Crystals of space group I4/mmm: formation energy and mean nearest-neighbour distance

We ran PBEsol calculations in VASP for 9 crystals of space group I4/mmm, and the table gives their formation energy and mean nearest-neighbour distance. The mean atomic mass needs no calculation, since the formula already fixes it.

| crystal | formation energy (eV/atom) | mean nearest-neighbour distance (Å) | mean atomic mass (u) |
|---|---|---|---|
| CdPb2H6 | 0.39 | 2.091 | 59 |
| Ti3Nb2N5 | −1.66 | 2.113 | 40 |
| Ba3Mo2O7 | −2.54 | 2.194 | 60 |
| HfAl8Co4 | −0.51 | 2.501 | 48 |
| NiCuSn | −0.15 | 2.520 | 80 |
| Ga4Pt | −0.30 | 2.536 | 95 |
| Sn5S4O | −0.49 | 2.669 | 74 |
| BaGe4 | −0.30 | 2.835 | 86 |
| Cs2SnI4Cl2 | −1.26 | 2.977 | 107 |

Knowing the mean atomic mass of a crystal in this table tells little about its formation energy. CdPb2H6 tops the table in formation energy with 0.39 eV/atom, while Ba3Mo2O7 comes last with −2.54 eV/atom.